Calculations with G0W0@PBE in ABINIT gave the band gaps of the 16 crystals of four elements shown below. All structures had been relaxed with PBEsol before these calculations. The mean atomic mass is not a computed result. It follows from the chemical formula.

```
crystal,structure,band gap (eV),mean atomic mass (u)
CaGaSiH,P3m1,0.65,35
KTiCuN2,P-4m2,1.23,36
LiAuH2S2,Pm,1.64,45
YAlInN3,P3m1,2.31,45
SrGaSiH,P3m1,0.79,47
AlGa2AsP2,P3m1,2.07,51
YGaInN3,P3m1,1.80,53
AlIn2AsP2,Cm,1.56,66
AlInSbAs,Pmm2,0.62,85
KSr2AsI2,P-6m2,1.81,91
BaTlSiH,P3m1,0.29,93
La2HSe2I,Pmm2,0.70,94
CsPbBrCl2,P4/mmm,2.71,98
CsGeI2Br,Cm,1.32,108
RbPb2AsBr2,P-6m2,0.37,122
CsPbIBr2,P4/mmm,2.06,125
```

CsPbBrCl2 shows the largest band gap of the set, 2.71 eV, and BaTlSiH the smallest, 0.29 eV. The data give no clear trend of band gap with mean atomic mass. Dividing the table by whether the crystals contain silicon gives 3 crystals with a mean band gap of 0.58 eV and a remainder with a mean of 1.55 eV.